Calculated densities of states near the Fermi level for crystals of space group C2/m

We ran WC calculations in FLEUR for 12 crystals of space group C2/m. The table shows the resulting densities of states near the Fermi level. Before these calculations, the structures were relaxed with a different method, r2SCAN. The column with mean atomic mass is not a result of the calculations. It follows directly from the formula.

| crystal | mean atomic mass (u) | DOS within 0.2 eV of the Fermi level (states/eV per atom) |
|---|---|---|
| Hf4CdPt | 170.24 | 0.62 |
| MgHf4Pt | 155.56 | 0.66 |
| Ag3Mo5 | 100.42 | 0.87 |
| Ta2NbW2C5 | 88.25 | 0.41 |
| Ta2Nb4C3 | 85.51 | 0.32 |
| Ti2Ta2Nb2C3 | 75.50 | 0.54 |
| ZrHf2TiN4 | 69.01 | 0.37 |
| Zr3HfN4 | 63.52 | 0.32 |
| Al3Cu4 | 47.88 | 0.25 |
| Al6CuRu2 | 47.51 | 0.21 |
| Al4NiCu | 38.36 | 0.41 |
| Ti5CN4 | 30.74 | 0.36 |

Compare the density of states near the Fermi level and mean atomic mass columns. Mostly, where the density of states near the Fermi level is higher, the mean atomic mass is higher too. Not all crystals follow it. Al4NiCu has a higher density of states near the Fermi level than Ta2Nb4C3, 0.41 states/eV per atom versus 0.32 states/eV per atom. Its mean atomic mass, however, is lower: 38.36 u versus 85.51 u. Ti5CN4 and Al3Cu4 are also an exception. Ti5CN4 has the higher density of states near the Fermi level (0.36 states/eV per atom against 0.25 states/eV per atom). But its mean atomic mass is lower: 30.74 u against 47.88 u. The mean density of states near the Fermi level is 0.29 states/eV per atom for the 3 crystals that contain copper. It is 0.50 states/eV per atom for the remaining crystals. The density of states near the Fermi level is highest for Ag3Mo5 (0.87 states/eV per atom) and lowest for Al6CuRu2 (0.21 states/eV per atom).